# Volume per atom and effective electron mass for a set of crystals that contain hafnium

Listed: volume per atom and effective electron mass of 16 crystals that contain hafnium, computed with PBEsol in VASP.

```
crystal        structure  volume per atom (Å³)  electron mass (mₑ)
HfSiO4                C2                 22.94               0.657
Hf2InTlO6           Amm2                 19.45               0.718
HfZnCu2S4            I-4                 19.24               0.567
HfPbO3          P6_3/mmc                 14.40               0.450
Hf2SnPb3O9          P3m1                 13.99               0.347
SrCaHf2O6         P4/mmm                 13.57               0.476
SrHf2PbO6       P4_2/mcm                 13.55               0.687
BaCaHfSnO6           I-4                 13.44               0.398
Ca2HfSnO6           Pmm2                 13.43               0.374
Ba4HfTi2SnO12     I4/mmm                 13.32               1.031
Zr2HfN4             Imma                 13.24               0.244
ZrHf2N4              R3m                 13.09               0.244
HfGeSn2O8           P2/m                 11.54               0.248
Mg2HfTiO6           I4/m                 11.17               0.348
Zr4HfO10            I4/m                 10.78               0.785
Hf2SiGe3N8          R-3m                 10.75               0.670
```

The effective electron mass and the volume per atom vary independently of each other in this set, as far as can be seen. A close match in effective electron mass is found for HfSiO4 and Hf2SiGe3N8, at 0.657 mₑ and 0.670 mₑ. In volume per atom they are clearly apart, at 22.94 Å³ and 10.75 Å³.